### Computed maximum atomic spin moment and gap between filled and empty levels for a set of point defects in crystals that contain antimony

This table summarises the maximum atomic spin moment and gap between filled and empty levels of 7 point defects in crystals that contain antimony. Each value comes from an HSE06@PBE calculation run in GPAW. Structural relaxation was carried out separately, using PBEsol, before the properties were calculated.

```
crystal    crystal structure                              defect  max. spin moment of an atom (μB)  gap between filled and empty levels (eV)
Li3SbS3                  R-3    H interstitial, cell of 29 atoms                              0.27                                       0.9
K3SbSe4                  R3c          Cl-doped, cell of 32 atoms                              0.13                                       0.7
K2ZrSb2S6                P-3  S-on-Sb antisite, cell of 33 atoms                              0.16                                       1.0
Ca4Sb2Se               P-6m2                            12.5% Sn                              0.04                                       0.8
RbSbF6                   R-3         F vacancy, cell of 23 atoms                              0.25                                       2.0
K5NaSb2O8                 P2                             6.25% N                              0.30                                       2.7
CdSbS2Br                C2/m                              25% Si                              0.24                                       1.0
```

At 0.30 μB, the maximum atomic spin moment of K5NaSb2O8 with 6.25% N is the largest in the set. At the other end, Ca4Sb2Se with 12.5% Sn has a maximum atomic spin moment of 0.04 μB. There is a broad tendency for a larger maximum atomic spin moment to go with a larger gap between filled and empty levels. The H interstitial in Li3SbS3 and the S-on-Sb antisite in K2ZrSb2S6 go against this tendency. The H interstitial in Li3SbS3 has the larger maximum atomic spin moment (0.27 μB against 0.16 μB), yet its gap between filled and empty levels is smaller (0.9 eV against 1.0 eV).